**Calculated values of density and volume per atom for crystals that contain niobium**

I computed the density and volume per atom of 13 crystals that contain niobium at the r2SCAN level with GPAW 26.7.0, and the table below summarizes the values. The column with the mean atomic mass is determined by the formula of each crystal rather than by the calculations.

| crystal | structure | density (g/cm³) | volume per atom (Å³) | mean atomic mass (u) |
|---|---|---|---|---|
| Li2NbSe2 | Fmm2 | 4.24 | 20.8 | 53 |
| LiNbSe3 | Imm2 | 5.04 | 22.2 | 67 |
| BaNaNbBiO6 | F-43m | 6.35 | 14.6 | 56 |
| CsNbO3 | cubic perovskite | 6.52 | 14.0 | 55 |
| ZrTiNb | P-6m2 | 6.67 | 19.3 | 77 |
| NbMoSi2Ge2 | Pm | 6.95 | 15.5 | 65 |
| Nb5MoB3C3 | P3m1 | 7.54 | 11.5 | 52 |
| Nb8Ni2SiSn | P422 | 8.28 | 16.8 | 84 |
| TaNbCS | Imm2 | 9.83 | 13.4 | 79 |
| TaNb2N3 | P-62m | 10.46 | 10.8 | 68 |
| Nb3Pb | Pm-3n | 10.54 | 19.1 | 121 |
| Hf5NbN6 | P-3m1 | 12.89 | 11.5 | 89 |
| NbW2CN2 | Amm2 | 13.28 | 10.4 | 83 |

Looking at the densities and volumes per atom together, a higher density is mostly accompanied by a smaller volume per atom. For Nb3Pb and CsNbO3, the trend is reversed: Nb3Pb has the higher density of the two (10.54 g/cm³ and 6.52 g/cm³), but the volume per atom of Nb3Pb (19.1 Å³) is larger than that of CsNbO3 (14.0 Å³). The higher density of Nb3Pb compared with CsNbO3 comes from its mean atomic mass, 121 u against 55 u. This outweighs its larger volume per atom.